## Computed electron affinity and ionisation energy for films with (11-20) faces that contain arsenic

Calculations with HSE06@PBE in GPAW gave the electron affinity and ionisation energy of 19 films with (11-20) faces that contain arsenic, which are collected in the table below. Before these calculations, the structures had been relaxed using PBE.

```
crystal                crystal structure                     film  electron affinity (eV)  ionisation energy (eV)
AlGa2As3(11-20)                     P3m1                    6.1 Å                    4.58                   5.528
AlGa2As2P(11-20)                    P3m1                    6.0 Å                    4.65                   5.679
AlIn2AsP2(11-20)                    P3m1                    6.2 Å                    4.42                   5.738
GaAlAs2(11-20)                       R3m                    6.1 Å                    4.63                   5.560
Al2SbAs(11-20)                       R3m                    4.2 Å                    3.40                   5.745
AlGaSbAs(11-20)                      R3m                    6.3 Å                    4.57                   5.229
Al5B5As2N8(11-20)                      –   7 Å, As at the surface                    3.49                   5.919
AlInAsP(11-20)                      P3m1                    6.2 Å                    4.18                   5.790
Ga5In10Sb4As11(11-20)                  –  11 Å, Sb at the surface                    3.93                   5.034
Li3As(11-20)                      P6/mmm                    6.8 Å                    3.16                   4.397
AlGa2AsP2(11-20)                    P3m1                    4.0 Å                    3.39                   6.045
Ga3AsP2(11-20)                      P3m1                    7.9 Å                    3.79                   5.649
Ga5In10As11N4(11-20)                   –   11 Å, N at the surface                    4.80                   5.152
CaCd2As2(11-20)                    P-3m1                    6.7 Å                    4.01                   4.708
Mg2AsI(11-20)                        R3m                    8.9 Å                    3.52                   5.551
Al2InAs3(11-20)                     P3m1                    4.2 Å                    3.36                   5.862
Al2GaSb2As(11-20)                   P3m1                    4.3 Å                    3.41                   5.514
In3AsP2(11-20)                      P3m1                    8.5 Å                    3.88                   5.497
GaInAsP(11-20)                       R3m                   12.4 Å                    3.90                   5.432
```

The ionisation energy ranged from 4.397 eV for Li3As(11-20) to 6.045 eV for AlGa2AsP2(11-20). Within this table, the electron affinity showed no consistent dependence on the ionisation energy. The electron affinity of AlIn2AsP2(11-20) was 4.42 eV and that of Al2SbAs(11-20) was 3.40 eV, a clear difference, while their ionisation energy was nearly equal at 5.738 eV and 5.745 eV. The 11 crystals that contain aluminium had a mean ionisation energy of 5.692 eV, compared with 5.178 eV for the others.